Calculated values of density and effective electron mass for crystals of space group Fmm2

The table lists 13 crystals of space group Fmm2 together with their density and effective electron mass, calculated with r2SCAN in the unnamed code.

| crystal | density (g/cm³) | electron mass (mₑ) |
|---|---|---|
| Si9Ge2Sn | 3.1 | 0.196 |
| Al3BAs2P2 | 3.3 | 0.337 |
| AlB3As2P2 | 3.8 | 0.326 |
| MgCu2SiSe2S2 | 4.1 | 0.230 |
| Al6Ag2AsP3Te4 | 4.3 | 0.399 |
| MgAg2GeSe2S2 | 4.6 | 0.168 |
| Zn2AlAgS2O2 | 4.7 | 0.237 |
| ZnAg2GeSe2S2 | 5.2 | 0.111 |
| CdAg2GeSe2S2 | 5.2 | 0.104 |
| SiGe4Sn3C8 | 6.1 | 0.358 |
| Hg2Pb2TeSe3 | 6.8 | 0.223 |
| Tl4Se3S | 7.8 | 0.244 |
| La3Lu3Ga2O10 | 8.1 | 1.243 |

- The density gives no reliable indication of the effective electron mass in this set.
- With respect to the density, the extremes are La3Lu3Ga2O10 at 8.1 g/cm³ and Si9Ge2Sn at 3.1 g/cm³.
- Of the crystals listed, 3 contain phosphorus. Their mean density is 3.8 g/cm³, while that of the others is 5.6 g/cm³.